# Table of formation energy and maximum atomic spin moment for crystals of space group C2/m

The table covers 15 crystals of space group C2/m. For each one it lists the formation energy and maximum atomic spin moment, as calculated in VASP 6.6.1 with rev-vdW-DF2.

<table>
<tr><th>crystal</th><th>formation energy (eV/atom)</th><th>max. spin moment of an atom (μB)</th></tr>
<tr><td>MnH4Cl2O2</td><td>−1.0962</td><td>4.463</td></tr>
<tr><td>MnCdCl4</td><td>−1.1908</td><td>4.435</td></tr>
<tr><td>MnNi2Cl6</td><td>−0.8868</td><td>4.411</td></tr>
<tr><td>MnCl2</td><td>−1.1727</td><td>4.400</td></tr>
<tr><td>MnI2</td><td>−0.6750</td><td>4.295</td></tr>
<tr><td>FeNiCl4</td><td>−0.7919</td><td>3.543</td></tr>
<tr><td>FeC2N2O2</td><td>−0.3725</td><td>3.521</td></tr>
<tr><td>MnSbTe3</td><td>−0.0518</td><td>2.825</td></tr>
<tr><td>CrPTe3</td><td>−0.0100</td><td>2.810</td></tr>
<tr><td>CrPSe4</td><td>−0.2300</td><td>2.807</td></tr>
<tr><td>TiCrTe4</td><td>−0.4244</td><td>2.660</td></tr>
<tr><td>Ti2VTe2S4</td><td>−1.0682</td><td>1.390</td></tr>
<tr><td>CoNiI4</td><td>−0.3676</td><td>1.093</td></tr>
<tr><td>NiPSe3</td><td>−0.1317</td><td>0.883</td></tr>
<tr><td>MoSn2Se6</td><td>−0.3125</td><td>0.384</td></tr>
</table>

The formation energy runs from −1.1908 eV/atom for MnCdCl4 up to −0.0100 eV/atom for CrPTe3. In most cases, going to a crystal with a larger maximum atomic spin moment brings a lower formation energy. The tendency does not hold everywhere. Take FeC2N2O2 and Ti2VTe2S4: FeC2N2O2 has the larger maximum atomic spin moment, 3.521 μB against 1.390 μB, but its formation energy of −0.3725 eV/atom is higher than the −1.0682 eV/atom of Ti2VTe2S4. The same thing happens for MnSbTe3 and CoNiI4. Although MnSbTe3 has the larger maximum atomic spin moment of the two (2.825 μB compared with 1.093 μB), its formation energy (−0.0518 eV/atom) is higher than that of CoNiI4 (−0.3676 eV/atom). The 5 crystals that contain chlorine have a mean formation energy of −1.0277 eV/atom. For the others the mean is −0.3644 eV/atom.